Table of lattice parameter a and density for crystals of space group P6_3/mmc that contain sulfur

For 7 crystals of space group P6_3/mmc that contain sulfur, rVV10 calculations in Quantum ESPRESSO yield the lattice parameter a and density shown in the table.

```
crystal   a (Å)  density (g/cm³)
AlS      3.6193            2.198
TiS2     3.3748            3.155
NaNbS2   3.4531            4.100
MoS2     3.2142            4.791
HfS2     3.5584            5.948
TaS2     3.3602            6.872
WS2      3.2120            7.421
```

The lattice parameter a ranges from 3.2120 Å for WS2 up to 3.6193 Å for AlS. In general, where the density is higher, the lattice parameter a is smaller. The trend fails for HfS2 against TiS2: HfS2 leads in density (5.948 g/cm³ against 3.155 g/cm³), but its lattice parameter a is larger (3.5584 Å against 3.3748 Å).